For 8 crystals of space group P4/mmm that contain oxygen, the band gaps were calculated with SCAN, using VASP, and are given in the following table. All calculations use structures relaxed beforehand with PBE. The column of mean atomic masses does not derive from the calculations. It follows from the composition given by the formula.

| crystal | mean atomic mass (u) | band gap (eV) |
|---|---|---|
| HfSnPb2O6 | 81 | 2.62 |
| ZrSnPb2O6 | 72 | 2.59 |
| Ca2TiSnO6 | 34 | 2.23 |
| Sr2ZrTiO6 | 41 | 2.16 |
| BaSrTi2O6 | 42 | 2.14 |
| Sr2NbRuO6 | 47 | 0.00 |
| Ba2TiNbO6 | 51 | 0.00 |
| BaSr2Ta3O9 | 67 | 0.00 |

A mean band gap of 2.48 eV is found for the 3 crystals that contain tin, and one of 0.86 eV for the rest. A relation between the band gap and the mean atomic mass is not apparent from these data.